The table lists formation energy and volume per atom for 10 crystals of space group Cm that contain phosphorus, calculated with SevenNet-l3i5 in SevenNet 0.13.0. The mean atomic mass is not a calculated result. It follows from the formula.

| crystal | mean atomic mass (u) | formation energy (eV/atom) | volume per atom (Å³) |
|---|---|---|---|
| TaBi2PO8 | 63.2 | -1.8406 | 12.5 |
| TaNb3P4 | 72.9 | -0.9908 | 16.1 |
| TaNbAsP | 94.9 | -0.7935 | 17.0 |
| Al3Ga3As2P4 | 47.0 | -0.4966 | 21.6 |
| AlGa2In2As2P3 | 63.9 | -0.3634 | 24.0 |
| Ga5InSb3AsP2 | 80.5 | -0.2278 | 26.3 |
| Al2In4As5P | 76.6 | -0.3246 | 27.0 |
| AlGa2InSb2AsP | 78.8 | -0.2471 | 27.1 |
| Al2GaInSb2AsP | 73.5 | -0.2588 | 27.4 |
| AlIn4As4P | 81.7 | -0.2931 | 27.7 |

Of all entries, Ga5InSb3AsP2 has the highest formation energy (-0.2278 eV/atom) and TaBi2PO8 the lowest (-1.8406 eV/atom). The volume per atom is mostly larger where the formation energy is higher. Ga5InSb3AsP2 and AlIn4As4P break the pattern. The formation energy of Ga5InSb3AsP2 is higher (-0.2278 eV/atom against -0.2931 eV/atom), but its volume per atom is smaller (26.3 Å³ against 27.7 Å³). Averaged over the 3 crystals that contain tantalum, the formation energy is -1.2083 eV/atom. Over the remaining crystals it is -0.3159 eV/atom.